Below are the density, band gap and mean nearest-neighbour distance of 11 crystals that contain phosphorus, each obtained from an r2SCAN calculation in VASP 6.6.1. Not all crystals here are known to be makeable. Some exist only as calculated structures.

| crystal | density (g/cm³) | band gap (eV) | mean nearest-neighbour distance (Å) |
|---|---|---|---|
| AlGa5P6 (Cm) | 3.8 | 1.800 | 2.36 |
| B6P (R-3m) | 2.6 | 2.682 | 1.76 |
| In6Sb2P3N (P3m1) | 5.4 | 0.000 | 2.52 |
| Ba3NaP (P6_3/mmc) | 2.8 | 0.000 | 3.39 |
| Al3SbAsP (C222_1) | 3.6 | 1.374 | 2.45 |
| Al2In4SbAs3P2 (P1) | 4.8 | 0.757 | 2.49 |
| Na6SbPTe8 (Amm2) | 4.3 | 0.000 | 2.84 |
| Al5GaAsPN4 (P3) | 3.7 | 1.106 | 1.98 |
| Ga3InP4 (Pmm2) | 4.3 | 1.695 | 2.38 |
| In3AsP2 (Pmm2) | 5.0 | 0.664 | 2.57 |
| PNO (Cc) | 2.7 | 5.801 | 1.57 |

A larger band gap mostly goes with a smaller mean nearest-neighbour distance in this table. Compare Ga3InP4 and Al5GaAsPN4: band gap 1.695 eV against 1.106 eV, mean nearest-neighbour distance 2.38 Å against 1.98 Å. Despite the larger band gap, Ga3InP4 has the larger mean nearest-neighbour distance. The largest mean nearest-neighbour distance belongs to Ba3NaP, at 3.39 Å. The smallest mean nearest-neighbour distance belongs to PNO, at 1.57 Å.